**Calculated minimum direct gap and effective electron mass for crystals that contain copper**

The table below gives the minimum direct gap and effective electron mass of 6 crystals that contain copper, calculated with revTPSS in VASP. Keep in mind that the structures were not relaxed with the same method: the relaxation was done with PBEsol.

| crystal | minimum direct gap (eV) | electron mass (mₑ) |
|---|---|---|
| CsCu2I3 (Cmcm) | 2.4 | 0.27 |
| AlGaCu2O4 (P-3m1) | 2.2 | 0.54 |
| CsCu2Cl3 (Cmcm) | 2.1 | 0.42 |
| CsCu2Br3 (Cmcm) | 2.0 | 0.33 |
| CuPb2BrO2 (R-3m) | 1.8 | 0.60 |
| CsCu2F3 (Cmcm) | 1.1 | 1.47 |

The minimum direct gap runs from 1.1 eV for CsCu2F3 up to 2.4 eV for CsCu2I3. Compare effective electron mass and minimum direct gap and you find that the larger the effective electron mass, the smaller the minimum direct gap, in most but not all cases. AlGaCu2O4 and CsCu2Br3 run against this: AlGaCu2O4 has the larger effective electron mass (0.54 mₑ against 0.33 mₑ), yet its minimum direct gap is larger (2.2 eV against 2.0 eV). Do not expect every group to give a clean trend: in CsCu2F3 1.1 eV, CsCu2Cl3 2.1 eV, CsCu2Br3 2.0 eV, CsCu2I3 2.4 eV the minimum direct gap does not rise or fall throughout.